## Formation energy, Poisson's ratio, mean nearest-neighbour distance and Debye temperature of crystals that contain sulfur, computed values

The formation energy, Poisson's ratio, mean nearest-neighbour distance and Debye temperature of the 9 crystals that contain sulfur in the following table are calculated values, obtained with PET-OMat-S as implemented in UPET.

\begin{tabular}{lrrrr}
\hline
crystal & formation energy (eV/atom) & Poisson's ratio & mean nearest-neighbour distance (Å) & elastic Debye temperature (K) \\
\hline
Be4CdSe3S2 (I-4m2) & -0.801 & 0.2621 & 2.23 & 397.45 \\
Nb2Mo2SeS5 (Pm) & -0.849 & 0.2323 & 2.45 & 380.67 \\
Cr3AlCd2S8 (R-3m) & -0.777 & 0.3486 & 2.44 & 321.60 \\
MgZn2HgS4 (P3m1) & -0.768 & 0.3264 & 2.40 & 269.10 \\
Mg6Se5S (Cm) & -1.276 & 0.3493 & 2.54 & 254.14 \\
In2CdS4 (spinel) & -0.608 & 0.3459 & 2.60 & 250.36 \\
InCd2CuS4 (I-42m) & -0.562 & 0.3372 & 2.42 & 248.93 \\
Sn3PbSe3S (P4/mmm) & -0.455 & 0.2878 & 3.02 & 209.90 \\
Cd4TeSeS2 (Amm2) & -0.569 & 0.3536 & 2.63 & 182.81 \\
\hline
\end{tabular}

At one end of the range stands Be4CdSe3S2, whose Debye temperature of 397.45 K is the highest in the table, and at the other end Cd4TeSeS2, with 182.81 K. There is a general tendency for the formation energy to be lower in crystals whose Debye temperature is higher. Be4CdSe3S2 and Mg6Se5S go against this: Be4CdSe3S2 has the higher Debye temperature of the two (397.45 K against 254.14 K), yet its formation energy is higher (-0.801 eV/atom against -1.276 eV/atom). Mg6Se5S and In2CdS4 have nearly the same Debye temperature, 254.14 K and 250.36 K, but clearly different values of the formation energy, -1.276 eV/atom and -0.608 eV/atom.